Below are maximum atomic spin moment, degree of spin polarisation near the Fermi level and density of states near the Fermi level of 8 crystals of space group Immm. The values come from PBEsol calculations run in FLEUR MaX-R8.1. Structures were relaxed beforehand with PBE.

```
crystal,max. spin moment of an atom (μB),degree of spin polarisation (%),DOS within 0.2 eV of the Fermi level (states/eV per atom)
Ni2Pd,0.776,81.7,1.7
Mn2Fe3,0.435,2.3,1.8
Ni2Pt,0.740,71.7,1.5
Mn2Pt,3.532,35.7,1.0
Co4Pd,1.823,73.1,1.1
Ni4Pd,0.734,79.7,1.7
MnFeCo2,2.618,1.9,1.1
Mn2Ru3,1.704,6.2,1.2
```

- Density of states near the Fermi level and maximum atomic spin moment tend to move in opposite directions: where density of states near the Fermi level is higher, maximum atomic spin moment is usually smaller.
- Compare Ni2Pd and Ni2Pt: density of states near the Fermi level is 1.7 states/eV per atom and 1.5 states/eV per atom, maximum atomic spin moment is 0.776 μB and 0.740 μB. So Ni2Pd has the higher density of states near the Fermi level but the larger maximum atomic spin moment.
- Mean maximum atomic spin moment: 0.750 μB for the 3 crystals that contain nickel, 2.022 μB for the rest.
- Maximum atomic spin moment ranges from 0.435 μB for Mn2Fe3 to 3.532 μB for Mn2Pt.